# Summary of density of states near the Fermi level and Fermi velocity for crystals of two elements

For 9 crystals of two elements, the density of states near the Fermi level and Fermi velocity were calculated with LDA, using Quantum ESPRESSO. The results are given in the table below. The crystal structures had been relaxed with PBEsol before these calculations were run. The mean atomic mass is taken from the formula of each crystal and was not calculated.

\begin{tabular}{lrrr}
\hline
crystal & DOS within 0.2 eV of the Fermi level (states/eV per atom) & mean Fermi velocity (×10⁵ m/s) & mean atomic mass (u) \\
\hline
CaSi2 (CdI2 type) & 0.20 & 6.400 & 32 \\
CoSi2 (fluorite) & 0.34 & 7.532 & 38 \\
Al2Mo (I4/mmm) & 0.90 & 3.084 & 50 \\
NiCu3 (Cmmm) & 0.50 & 5.525 & 62 \\
Ti2Ag (I4/mmm) & 0.73 & 3.308 & 68 \\
Al2Au (antifluorite) & 0.30 & 11.002 & 84 \\
ScAg2 (I4/mmm) & 0.40 & 5.150 & 87 \\
TaN (rock salt) & 0.41 & 9.659 & 97 \\
NbW3 (P2/m) & 0.39 & 7.907 & 161 \\
\hline
\end{tabular}

At the upper end of the density of states near the Fermi level values is Al2Mo, with 0.90 states/eV per atom. At the lower end is CaSi2, with 0.20 states/eV per atom. In most cases, a higher Fermi velocity goes together with a lower density of states near the Fermi level. Compare TaN and CaSi2: the Fermi velocity is higher for TaN (9.659 ×10⁵ m/s as opposed to 6.400 ×10⁵ m/s), yet the density of states near the Fermi level of TaN is higher, at 0.41 states/eV per atom against 0.20 states/eV per atom.